## Computed minimum direct gap, electron affinity and ionisation energy for films with (001) faces that contain silicon

Calculations with PBEsol in Quantum ESPRESSO yield the minimum direct gap, electron affinity and ionisation energy of the 8 films with (001) faces that contain silicon in the table.

| crystal | crystal structure | film | minimum direct gap (eV) | electron affinity (eV) | ionisation energy (eV) |
|---|---|---|---|---|---|
| CsSi(001) | Cmcm | 7.8 Å | 0.273 | 2.07 | 2.346 |
| Si3Ge(001) | P2/m | 13.4 Å, H-capped | 0.568 | 3.80 | 4.369 |
| Zr3Si3Se4O8(001) | – | 8 Å, Se at the surface | 0.772 | 4.50 | 4.771 |
| Si(001) | diamond | 9.5 Å, H-capped | 1.177 | 3.88 | 5.056 |
| Zr3Si3S4O8(001) | – | 8 Å, S at the surface | 1.570 | 4.77 | 5.966 |
| Al2Ga2SiO8(001) | C2/m | 14.9 Å | 1.836 | 4.86 | 6.681 |
| ZnSi2SnO6(001) | C2/c | 10.2 Å | 2.830 | 3.36 | 6.179 |
| Si2Te3O10(001) | – | 9 Å, Si at the surface | 3.318 | 3.16 | 6.435 |

At the extremes of minimum direct gap stand Si2Te3O10(001) with 3.318 eV and CsSi(001) with 0.273 eV. Crystals with a higher ionisation energy tend to have a larger minimum direct gap as well.

A counterexample is Al2Ga2SiO8(001), whose ionisation energy of 6.681 eV is higher than the 6.179 eV of ZnSi2SnO6(001), while its minimum direct gap, 1.836 eV, is smaller than the 2.830 eV found for ZnSi2SnO6(001). A mean minimum direct gap of 2.065 eV holds for the 5 crystals that contain oxygen, and one of 0.673 eV for the others.